### Films with (11-20) faces that contain chlorine, calculated electron affinity and ionisation energy

For 8 films with (11-20) faces that contain chlorine, the electron affinity and ionisation energy were calculated with HSE06, using VASP 6.6.1. The values are given in the table below. The crystal structures had been relaxed with PBEsol before these calculations.

```json
[
  {"crystal": "Mg2AsCl(11-20)", "crystal structure": "R3m", "film": "6.5 Å", "electron affinity (eV)": 3.71, "ionisation energy (eV)": 5.027},
  {"crystal": "Cd2AsCl(11-20)", "crystal structure": "R3m", "film": "8.8 Å", "electron affinity (eV)": 4.00, "ionisation energy (eV)": 5.569},
  {"crystal": "Cd2PCl(11-20)", "crystal structure": "P3m1", "film": "8.6 Å", "electron affinity (eV)": 4.03, "ionisation energy (eV)": 5.728},
  {"crystal": "Tl2BrCl(11-20)", "crystal structure": "R-3m", "film": "6.8 Å", "electron affinity (eV)": 3.12, "ionisation energy (eV)": 5.756},
  {"crystal": "CuCl(11-20)", "crystal structure": "wurtzite", "film": "9.3 Å", "electron affinity (eV)": 3.42, "ionisation energy (eV)": 6.383},
  {"crystal": "LiCuBrCl(11-20)", "crystal structure": "P3m1", "film": "5.8 Å", "electron affinity (eV)": 2.36, "ionisation energy (eV)": 6.552},
  {"crystal": "LiAgCl2(11-20)", "crystal structure": "R3m", "film": "4.0 Å", "electron affinity (eV)": 2.54, "ionisation energy (eV)": 7.298},
  {"crystal": "Li2BrCl(11-20)", "crystal structure": "P3m1", "film": "4.0 Å", "electron affinity (eV)": 1.68, "ionisation energy (eV)": 8.366}
]
```

The lowest ionisation energy is obtained for Mg2AsCl(11-20), with 5.027 eV, and the highest for Li2BrCl(11-20), with 8.366 eV. Crystals with a higher ionisation energy mostly have a smaller electron affinity. Cd2PCl(11-20) and Mg2AsCl(11-20) run against this tendency. Although Cd2PCl(11-20) has the higher ionisation energy (5.728 eV, compared with 5.027 eV for Mg2AsCl(11-20)), its electron affinity of 4.03 eV is larger than the 3.71 eV of Mg2AsCl(11-20).